Calculations with vdW-DF-cx in SIESTA supplied the band gap and effective electron mass shown here for 12 crystals that contain aluminium. All crystal structures had been relaxed with r2SCAN before these calculations. Values of mean atomic mass follow from the formula alone.

```
crystal            band gap (eV)  electron mass (mₑ)  mean atomic mass (u)
LuSc2AlO6 (P-6m2)          3.381                0.58                 38.79
AlAu2BiO4 (P-3m1)          0.453                0.32                 86.74
LaAlO3 (Imma)              3.675                0.61                 42.78
Al2Cl3F3 (Fmmm)            2.107                0.36                 27.16
LaYAl2O6 (P4/mmm)          3.125                0.49                 37.78
YAl3O6 (C2/m)              4.615                0.40                 26.58
AlF3 (ReO3 type)           7.756                0.61                 20.99
Al5InN6 (Cm)               2.813                0.32                 27.81
Al3BP2N2 (P-4m2)           0.336                0.37                 22.71
Al2GaInSbP3 (P1)           0.722                0.14                 56.65
AlCl3 (ReO3 type)          0.543                0.20                 33.33
Al2ClF5 (I4/mmm)           4.511                0.48                 23.05
```

Across the table, effective electron mass mostly increases along with band gap, so a larger band gap tends to mean a larger effective electron mass. For YAl3O6 (band gap 4.615 eV, effective electron mass 0.40 mₑ) and LuSc2AlO6 (band gap 3.381 eV, effective electron mass 0.58 mₑ), the tendency fails: the larger band gap belongs to YAl3O6, yet its effective electron mass is smaller.